### Calculated minimum direct gap and effective electron mass of crystals of three elements

The table contains 7 crystals of three elements. For each crystal it shows the minimum direct gap and effective electron mass, calculated with mBJ in VASP. Before these calculations, the structures had been relaxed with r2SCAN, which is a different method.

```
crystal          minimum direct gap (eV)  electron mass (mₑ)
Th2SN2 (I4/mmm)                     2.80                 1.2
Li7BiO6 (R3)                        3.71                 1.2
TiSiC2 (P6_3mc)                     1.75                 0.8
Cs2PtI6 (Fm-3m)                     1.12                 0.5
SiGeO4 (Cmmm)                       4.90                 0.4
MgCdO2 (Pmmn)                       3.33                 0.3
MgCdTe2 (P3m1)                      2.25                 0.2
```

SiGeO4 has the largest minimum direct gap, 4.90 eV. Cs2PtI6 has the smallest, 1.12 eV. The effective electron mass does not follow the minimum direct gap in any clear way for these crystals. The 3 crystals that contain oxygen have a mean minimum direct gap of 3.98 eV. The mean for the other crystals is 1.98 eV.